### Formation energy and density of states near the Fermi level across crystals that contain zirconium

Take 7 crystals that contain zirconium. Their formation energy and density of states near the Fermi level were worked out with PBEsol in GPAW 26.7.0, and that is what the table shows. The mean atomic mass column is different from the others, since it comes straight from the formula rather than from any calculation.

| crystal | mean atomic mass (u) | formation energy (eV/atom) | DOS within 0.2 eV of the Fermi level (states/eV per atom) |
|---|---|---|---|
| Zr3RuN4 (I4/mmm) | 54 | −1.35 | 0.38 |
| Zr3Sn (Pm-3n) | 98 | −0.43 | 1.38 |
| ZrTi2N3 (I4/mmm) | 38 | −1.87 | 0.37 |
| ZrSiS4 (R-3m) | 41 | −0.66 | 0.44 |
| ZrHf9 (P-6m2) | 170 | 0.00 | 0.75 |
| Zr2SiGe (C2/m) | 71 | −0.67 | 0.42 |
| ZrTi2C (P6_3/mmc) | 50 | −0.49 | 0.66 |

Looking across the table, a higher density of states near the Fermi level tends to come with a higher formation energy. Compare Zr3Sn with ZrHf9. The density of states near the Fermi level is higher for Zr3Sn (1.38 states/eV per atom against 0.75 states/eV per atom), but the formation energy of Zr3Sn is lower (−0.43 eV/atom against 0.00 eV/atom). Zr3Sn comes out with the highest density of states near the Fermi level in the table, 1.38 states/eV per atom, while ZrTi2N3 has the lowest, 0.37 states/eV per atom.